# Calculated electron affinity, minimum direct gap and ionisation energy of sheets that contain germanium

This table gives calculated electron affinity, minimum direct gap and ionisation energy for 7 sheets that contain germanium. The calculations used LDA and were run in VASP 6.6.1. All structures had been relaxed with PBE+D3(BJ) before these calculations.

```
crystal           form  electron affinity (eV)  minimum direct gap (eV)  ionisation energy (eV)
GeSn2Se6      2 layers                   5.779                      0.4                   6.008
SiGeP2        2 layers                   4.321                      1.0                   5.220
ZnGeBr6       2 layers                   5.814                      1.3                   7.095
MgGeBr6   single layer                   5.817                      1.5                   7.273
GeAsSe        2 layers                   4.243                      1.6                   5.787
CdGeI4        2 layers                   4.334                      2.2                   6.067
Hg2GeO4       2 layers                   4.803                      2.6                   7.133
```

Of all entries, MgGeBr6 has the largest electron affinity (5.817 eV) and GeAsSe the smallest electron affinity (4.243 eV). There is a clear tendency here. Where the ionisation energy is higher, the electron affinity is usually larger too. The tendency does not hold for GeAsSe and SiGeP2. With 5.787 eV, GeAsSe has a higher ionisation energy than SiGeP2 (5.220 eV), while its electron affinity, 4.243 eV, is smaller than that of SiGeP2 (4.321 eV). Compare GeSn2Se6 and CdGeI4. Their ionisation energy is nearly equal, 6.008 eV and 6.067 eV, while their electron affinity clearly differs, 5.779 eV and 4.334 eV.